Crystals of space group Pbam that contain oxygen: lattice parameter a and lattice parameter b

Each row is one of 15 crystals of space group Pbam that contain oxygen. The columns give the lattice parameter a and lattice parameter b. These are calculated values (MACE-MPA-0, MACE).

```
crystal       a (Å)    b (Å)
Ta2O5        5.4900  12.3889
Nb2O5        5.5697  12.3703
KCO2         6.1918  11.1118
Ba2SnO4      6.5815  10.5889
HfCd2O4      5.5970  10.5108
Sr2PbO4      6.1786  10.3102
Ca2Mn2O5     5.5137  10.1383
Cd2SnO4      5.6606  10.1136
Cu2SnO4      5.0291  10.0600
Ca2HfO4      5.7508   9.9532
Ca2PbO4      5.8913   9.9458
Ca2SnO4      5.8092   9.8229
Cd2SiO4      5.5140   9.7895
Zn2SnO4      5.2638   9.7517
Al2Ga2Bi2O9  7.9826   8.3299
```

Cu2SnO4 has the smallest lattice parameter a of all entries. Al2Ga2Bi2O9 has the largest lattice parameter a. In this table, lattice parameter b and lattice parameter a show no clear relation.